The table lists the band gap, electron affinity and ionisation energy of 11 films with (11-20) faces, calculated with HSE06@PBE in GPAW. All calculations start from structures previously relaxed with PBEsol.

```
crystal              crystal structure                    film  band gap (eV)  electron affinity (eV)  ionisation energy (eV)
K2BrCl(11-20)                     R-3m                   9.0 Å          5.225                     1.4                   6.583
Cs2NaBr3(11-20)                  P-3m1                   9.5 Å          4.975                     1.4                   6.384
MgZnO2(11-20)                      R3m                   9.7 Å          3.643                     3.4                   7.013
BN(11-20)                     wurtzite                   3.8 Å          3.563                     3.5                   7.081
GaAlN2(11-20)                      R3m                   9.4 Å          3.340                     3.2                   6.580
AlBN2(11-20)                      P3m1                   4.3 Å          3.186                     2.6                   5.836
Cd2TeSe(11-20)                    P3m1                   4.4 Å          2.934                     3.3                   6.191
Al2GaP3(11-20)                    P3m1                   3.9 Å          2.886                     3.5                   6.359
Mg2Zn5Cd3O10(11-20)                  –  8 Å, Mg at the surface          2.662                     4.3                   6.994
Ga3AsP2(11-20)                    P3m1                   3.9 Å          2.448                     3.4                   5.866
CdSe(11-20)                   wurtzite                   8.6 Å          2.371                     4.0                   6.374
```

Of all entries, the band gap is largest for K2BrCl(11-20), at 5.225 eV, and smallest for CdSe(11-20), at 2.371 eV. Where the band gap is larger, the electron affinity is usually smaller. MgZnO2(11-20) has a larger band gap than AlBN2(11-20), 3.643 eV against 3.186 eV, but a larger electron affinity, 3.4 eV against 2.6 eV. This runs against the trend. Crystals that contain cadmium, 3 in total, average 2.656 eV in band gap. The remaining crystals average 3.658 eV.